### Calculated work function and density of states near the Fermi level of films with (0001) faces

Work function and density of states near the Fermi level, calculated with LDA in SIESTA 5.4.2, for 14 films with (0001) faces. Values are below. Geometry came from an earlier relaxation with PBE, not with the method used here.

```
crystal       crystal structure                     film  work function (eV)  DOS within 0.2 eV of the Fermi level (states/eV per atom)
Ru(0001)                    hcp                    4.3 Å                 5.1                                                        1.4
WPb2(0001)               P6_222                    7.6 Å                 4.3                                                        1.3
Mn3Sn(0001)            P6_3/mmc                    8.6 Å                 4.5                                                        1.3
Mn3Ir(0001)                   –   8 Å, Mn at the surface                 5.1                                                        1.2
Fe3Ni2(0001)               R-3m                    4.1 Å                 4.5                                                        1.2
WMo3(0001)                 R-3m                    5.5 Å                 3.9                                                        1.1
Ti2O3(0001)                R-3c                    9.3 Å                 2.8                                                        1.0
Co(0001)                    hcp                   10.1 Å                 5.0                                                        1.0
Cu2Rh(0001)                   –  13 Å, Rh at the surface                 5.8                                                        1.0
TaW3(0001)                 R-3m                    5.6 Å                 3.9                                                        1.0
Cu2Ir(0001)                   –  13 Å, Ir at the surface                 6.1                                                        0.8
TaSi2(0001)              P6_222                   11.0 Å                 4.3                                                        0.7
Cu2Pd(0001)                   –  13 Å, Pd at the surface                 5.7                                                        0.4
GeSn(0001)                 R-3m         21.5 Å, H-capped                 4.6                                                        0.0
```

Largest value of density of states near the Fermi level is for Ru(0001) (1.4 states/eV per atom). Smallest is for GeSn(0001) (0.0 states/eV per atom). Density of states near the Fermi level shows no clear dependence on work function in these rows. Close in work function, not in density of states near the Fermi level. Cu2Rh(0001): 5.8 eV and 1.0 states/eV per atom. Cu2Pd(0001): 5.7 eV and 0.4 states/eV per atom.